**Distance to the site's neighbours and change in volume per atom in point defects in crystals that contain cobalt, calculated values**

The table holds 10 point defects in crystals that contain cobalt. It lists their distance to the site's neighbours and change in volume per atom. UPET was used to compute these with PET-OMat-S.

```
crystal     crystal structure                      defect  mean distance to neighbours (Å)  change in volume (%)
Al2CoCu                P4/mmm  Cd-doped, cell of 32 atoms                           2.7706                 1.811
Al6CoAg3                 P3m1  Pb-doped, cell of 30 atoms                           2.5906                 3.068
TaCo2             cubic Laves  Ni-doped, cell of 24 atoms                           2.3820                 0.092
Co2NiAg                  P3m1                      25% Cu                           2.5777                 0.567
Co2Ge                    Pnma                    12.5% As                           2.4645                 0.131
TiTaCoRu                 P4mm                      25% Ni                           2.8408                −0.065
HfCoBi           half-Heusler  Ni-doped, cell of 24 atoms                           2.7096                 0.303
TiNbAl3Co3               R-3m  Ni-doped, cell of 32 atoms                           2.7038                 0.134
TiCo                CsCl type  Ni-doped, cell of 32 atoms                           2.5860                 0.024
CoSO4                    Cmcm   H-doped, cell of 36 atoms                           1.3610                 5.558
```

The distance to the site's neighbours does not follow the change in volume per atom in any clear way here. The distance to the site's neighbours ranges from 1.3610 Å to 2.8408 Å. The low end is H-doped CoSO4. The high end is TiTaCoRu with 25% Ni.